Computed shear modulus and elastic constant C13 for crystals of space group I4/mmm

For this table we took 15 crystals of space group I4/mmm and ran MACE-MPA-0 calculations in MACE to get their shear modulus and elastic constant C13. We did not compute the mean atomic mass. We just read it off the chemical formula.

```
crystal     shear modulus (GPa)  C13 (GPa)  mean atomic mass (u)
Hf4TaC5                   219.6     145.44                    95
Hf2WC3                    209.2     156.23                    96
Zr3CN2                    166.4     118.94                    52
Zr2HfN3                   127.6     143.69                    67
Nb2VCN2                    95.7     185.50                    46
GaNi7P2                    72.4     156.41                    54
LiPt8                      70.0     186.21                   174
HoOs2Ge2                   57.3     130.96                   138
Sc2Al2As3N                 49.4      44.62                    48
CuPd3                      49.4     124.97                    96
ZnCd4O5                    44.5      97.66                    60
Ti2InCu                    41.9      95.23                    69
BaO2                       39.1      52.53                    56
AgPt2BiO4                  39.0     102.51                    96
CsLaBi                      9.9       9.82                   160
```

Looking down the elastic constant C13 column, LiPt8 came out on top with 186.21 GPa, while CsLaBi was at the other end with 9.82 GPa. We saw shear modulus follow elastic constant C13 in the main, so that a higher elastic constant C13 usually went with a higher shear modulus. One exception was LiPt8 against Hf4TaC5. LiPt8 had the higher elastic constant C13 (186.21 GPa against 145.44 GPa), yet its shear modulus was lower, 70.0 GPa against 219.6 GPa. AgPt2BiO4 and Sc2Al2As3N broke the pattern too: AgPt2BiO4 had the higher elastic constant C13, 102.51 GPa against 44.62 GPa, yet its shear modulus was lower, 39.0 GPa against 49.4 GPa. The 4 crystals that contain carbon had a mean elastic constant C13 of 151.53 GPa, compared with 104.06 GPa for the others.